# Computed lattice parameter c, birefringence, refractive index and minimum optical phonon frequency for crystals of space group P4_2/nmc that contain oxygen

This table collects PBEsol results for the lattice parameter c, birefringence, refractive index and minimum optical phonon frequency of 6 crystals of space group P4_2/nmc that contain oxygen. I performed the calculations with VASP.

```
crystal  c (Å)  birefringence, extraordinary less ordinary index  long-wavelength refractive index  min. optical phonon at Γ (cm⁻¹)
TiO2      5.12                                             −0.45                              2.84                          −101.98
ZrO2      5.18                                             −0.13                              2.37                           117.48
HfO2      5.13                                             −0.10                              2.27                            93.94
CsClO4    7.73                                              0.00                              1.49                            32.55
NaClO4    6.16                                              0.00                              1.48                           −83.98
RbClO4    7.33                                              0.00                              1.48                            38.57
```

CsClO4 shows the largest lattice parameter c in the table, 7.73 Å, while TiO2 shows the smallest, 5.12 Å. Crystals with a larger lattice parameter c tend to have a higher birefringence as well. An exception is found for ZrO2 and HfO2: the lattice parameter c of ZrO2 is larger (5.18 Å against 5.13 Å), yet its birefringence is lower (-0.13 against -0.10). TiO2 and HfO2 have nearly the same lattice parameter c (5.12 Å and 5.13 Å) but clearly different birefringences (-0.45 and -0.10). The lattice parameter c neither rises nor falls steadily in the series TiO2 5.12 Å, ZrO2 5.18 Å, HfO2 5.13 Å. Negative entries in the table denote imaginary phonon frequencies, and where I find one, the structure is not stable in this form.